The table lists the formation energy and bulk modulus of 9 crystals that contain lithium, calculated with WC in SIESTA 5.4.2.

| crystal | structure | formation energy (eV/atom) | bulk modulus (GPa) |
|---|---|---|---|
| Li8SeS3 | Pm-3m | -1.37 | 37.0 |
| Li8Se3S | Pm-3m | -1.32 | 35.3 |
| LiAg2Br3 | Cmmm | -0.85 | 42.9 |
| LiBeP | P4/nmm | -0.59 | 65.9 |
| NaLiCu2Se2 | P4mm | -0.63 | 41.6 |
| Li2HgPb | P6_3/mmc | -0.26 | 36.3 |
| LiPd | WC type | -0.42 | 91.7 |
| Li2Lu | cubic Laves | 0.16 | 29.1 |
| LiBeAs | P4/nmm | -0.49 | 63.0 |

Among these crystals, the formation energy is highest for Li2Lu and lowest for Li8SeS3, at 0.16 eV/atom and -1.37 eV/atom respectively. There is no obvious connection here between the formation energy and the bulk modulus. On average, the formation energy is -1.11 eV/atom for the 3 crystals that contain selenium and -0.41 eV/atom for the rest.